## Density and transverse speed of sound of crystals that contain sulfur

For 9 crystals that contain sulfur, the density and transverse speed of sound were calculated with PET-MAD-S 1.6, using UPET. The results are gathered in the table below.

\begin{tabular}{lrrr}
\hline
crystal & structure & density (g/cm³) & transverse speed of sound (km/s) \\
\hline
Cd4TeSe2S & P3m1 & 5.418 & 1.7 \\
Zn3Cd3Se2S4 & P3m1 & 4.837 & 2.1 \\
La2TaNbS8 & C2 & 4.745 & 2.4 \\
Zn8TeSe2S5 & Pm & 4.698 & 2.6 \\
Zn3Cd5SeS7 & R3m & 4.684 & 2.1 \\
Al4Cu4Se7S & Imm2 & 4.650 & 2.5 \\
Ba3SeS2 & P-3m1 & 4.494 & 2.4 \\
AlGaCu2SeS3 & P1 & 4.304 & 2.7 \\
Mg5TeS4 & R3m & 2.547 & 2.8 \\
\hline
\end{tabular}

If we compare the transverse speed of sound with the density, we see a general tendency for a higher transverse speed of sound to come with a lower density. Zn8TeSe2S5 and Ba3SeS2 are one example that goes against this tendency. Zn8TeSe2S5 has the higher transverse speed of sound (2.6 km/s against 2.4 km/s), but its density is higher: 4.698 g/cm³ against 4.494 g/cm³. The density of Cd4TeSe2S, 5.418 g/cm³, is the highest in the table, while that of Mg5TeS4, 2.547 g/cm³, is the lowest.